Below are formation energies of 14 crystals of three elements. None of the values is measured. They were computed in CP2K with LDA. Unlike the other columns, the mean atomic mass is taken from the formula.

```
crystal    structure  mean atomic mass (u)  formation energy (eV/atom)
ScNi2Sb      Heusler                    71                      -0.565
Sn2TeSe         C2/m                   111                      -0.302
NaBiS2          R-3m                    74                      -0.823
KAgBr2          Pmmn                    77                      -1.259
Ti2MnO4        F-43m                    31                      -2.815
Ge3Sn4C         Amm2                    88                       0.417
ScAl2N3         P3m1                    23                      -1.755
TiSi2O6         C222                    22                      -3.051
Bi4Te3Se3       C2/m                   146                      -0.237
GaInSb2       Pmn2_1                   107                      -0.100
Ga5In3As8       Amm2                    81                      -0.266
Bi2TeSe2       I-4m2                   141                       0.049
Zn5TeSe4       I-4m2                    77                      -0.619
Y2TeSe2        I-4m2                    93                      -1.493
```

At the top of the formation energy range is Ge3Sn4C, with 0.417 eV/atom. At the bottom is TiSi2O6, with -3.051 eV/atom. The trend is positive. A higher formation energy usually comes with a higher mean atomic mass. Compare ScNi2Sb with Y2TeSe2. The formation energy of ScNi2Sb is higher, at -0.565 eV/atom against -1.493 eV/atom. The mean atomic mass of ScNi2Sb is lower, at 71 u against 93 u. This breaks the trend. Another departure involves Ge3Sn4C and Sn2TeSe. With 0.417 eV/atom, Ge3Sn4C exceeds the -0.302 eV/atom of Sn2TeSe in formation energy. The mean atomic mass of Ge3Sn4C still does not follow. At 88 u, it is lower than the 111 u of Sn2TeSe.